The table below lists the volume per atom and density of 12 crystals of space group Immm, as calculated with r2SCAN in the unnamed plane-wave code. Unlike the other columns, the mean atomic mass derives from the chemical formula alone.

```
crystal    volume per atom (Å³)  mean atomic mass (u)  density (g/cm³)
NaC                      17.590                 17.50              1.7
Li3RuC4                  10.469                 21.24              3.4
ZrTiSi2O8                 9.700                 26.94              4.6
Zr4HfS10                 20.332                 57.60              4.7
YAl2N3                   10.620                 30.82              4.8
BaSrCu6O8                14.087                 45.89              5.4
Zr4HfSe10                23.686                 88.87              6.2
Zr3HfO8                  12.787                 48.35              6.3
InAs                     22.969                 94.87              6.9
Zr4HfO10                 10.945                 46.89              7.1
WSn3O8                   12.052                 55.66              7.7
HfPb3O8                  13.673                 77.34              9.4
```

The density ranges from 1.7 g/cm³ for NaC to 9.4 g/cm³ for HfPb3O8. As a rule, though not without exceptions, the crystals with the higher mean atomic mass are also those with the higher density.

One exception is Zr4HfS10, compared with Zr4HfO10. Although the mean atomic mass of Zr4HfS10 is higher (57.60 u against 46.89 u), its density (4.7 g/cm³) is lower than that of Zr4HfO10 (7.1 g/cm³). Density is mean atomic mass over volume per atom, so Zr4HfS10 can be less dense than Zr4HfO10 while having heavier atoms. Its volume per atom of 20.332 Å³, against 10.945 Å³ for Zr4HfO10, explains the difference. Another case of this kind is found in Zr4HfSe10 and WSn3O8. The mean atomic mass of Zr4HfSe10, 88.87 u, is higher than that of WSn3O8, 55.66 u. Nevertheless, the density of Zr4HfSe10 (6.2 g/cm³) is lower than that of WSn3O8 (7.7 g/cm³). The lower density of Zr4HfSe10 relative to WSn3O8, despite its heavier atoms, is explained by volume. Each atom of Zr4HfSe10 occupies 23.686 Å³, compared with 12.052 Å³ in WSn3O8. Substituting one element by its heavier group neighbours does not change the density monotonically (Zr4HfO10 7.1 g/cm³, Zr4HfS10 4.7 g/cm³, Zr4HfSe10 6.2 g/cm³).